In this example we look at 14 films that contain germanium. For each of them the table gives the ionisation energy, electron affinity and band gap, all calculated with PBE using VASP 6.6.1. It is important to know that the atomic positions and cell shapes came from an earlier relaxation with r2SCAN.

| crystal | crystal structure | film | ionisation energy (eV) | electron affinity (eV) | band gap (eV) |
|---|---|---|---|---|---|
| SiGe(10-10) | P6_3mc | 13.6 Å, H-capped | 4.31 | 3.7 | 0.596 |
| Si2Ge2H(0001) | – | 13 Å, H-capped, H at the surface | 4.35 | 3.6 | 0.712 |
| SiGe5(100) | I-4m2 | 8.0 Å, H-capped | 4.42 | 3.2 | 1.180 |
| Si2Ge3Sn(100) | I-4m2 | 6.1 Å, H-capped | 4.43 | 3.4 | 1.022 |
| SiGe2(100) | C2/m | 5.9 Å, H-capped | 4.54 | 3.0 | 1.494 |
| GeSnTeSe(11-20) | R3m | 8.4 Å | 4.76 | 4.0 | 0.785 |
| Si5Ge(100) | Imm2 | 5.8 Å, H-capped | 4.80 | 3.3 | 1.460 |
| CdGeAs2(110) | I-42d | 16.8 Å | 4.93 | 4.4 | 0.540 |
| Si3Ge2Sn(11-20) | P3m1 | 4.0 Å, H-capped | 4.98 | 2.9 | 2.053 |
| Si2Ge2Br(0001) | – | 13 Å, H-capped, Br at the surface | 5.35 | 4.9 | 0.457 |
| Si2Ge2Cl(0001) | – | 13 Å, H-capped, Cl at the surface | 5.86 | 5.3 | 0.517 |
| LaTaSiGeO8(100) | I-4m2 | 3.5 Å | 6.65 | 4.7 | 1.964 |
| Si2Ge2F(0001) | – | 13 Å, H-capped, F at the surface | 7.17 | 6.6 | 0.538 |
| GeO2(110) | rutile | 15.6 Å | 7.76 | 6.1 | 1.656 |

The electron affinity and the ionisation energy generally go up together here: where the electron affinity is larger, the ionisation energy is usually higher too. The comparison of SiGe(10-10) with Si3Ge2Sn(11-20) goes against the trend. Although SiGe(10-10) has the larger electron affinity of the two, 3.7 eV rather than 2.9 eV, its ionisation energy is lower: 4.31 eV against 4.98 eV. If we sort the table by electron affinity, Si2Ge2F(0001) comes out on top with 6.6 eV, and Si3Ge2Sn(11-20) sits at the bottom with 2.9 eV.